## Degree of spin polarisation near the Fermi level, density of states near the Fermi level and net spin moment per atom of crystals that contain cobalt

For 8 crystals that contain cobalt, the degree of spin polarisation near the Fermi level, density of states near the Fermi level and net spin moment per atom were calculated with WC in FLEUR MaX-R8.1. The results are listed in the table below. The structures used here come from an earlier relaxation with LDA. The mean atomic mass follows from the formula of each crystal and therefore does not depend on the calculations.

```
crystal           degree of spin polarisation (%)  DOS within 0.2 eV of the Fermi level (states/eV per atom)  net moment per atom (μB)  mean atomic mass (u)
Fe2CoNi (P4/mmm)                               40                                                       1.41                      1.29                    57
Fe3Co3Si2 (R3m)                                18                                                       0.55                      1.27                    50
Co5NiPd2 (P3m1)                                57                                                       0.94                      1.15                    71
MnCoAgSn (F-43m)                               38                                                       0.80                      1.04                    85
Co3Ni3Pt2 (P4mm)                               51                                                       1.14                      0.97                    93
Fe2CoNiB2 (Fmm2)                               26                                                       1.05                      0.62                    42
Al2Co2Ni (P3m1)                                56                                                       1.21                      0.36                    46
In2CoNi (P4/mmm)                                3                                                       0.55                      0.14                    87
```

Here the net spin moment per atom and the degree of spin polarisation near the Fermi level do not vary together in any recognizable way. Although the net spin moment per atom of Fe2CoNi (1.29 μB) is close to that of Fe3Co3Si2 (1.27 μB), the degree of spin polarisation near the Fermi level of Fe2CoNi is 40 %, clearly different from the 18 % of Fe3Co3Si2. Of the crystals listed, Fe2CoNi has the largest net spin moment per atom, 1.29 μB, and In2CoNi has the smallest, 0.14 μB.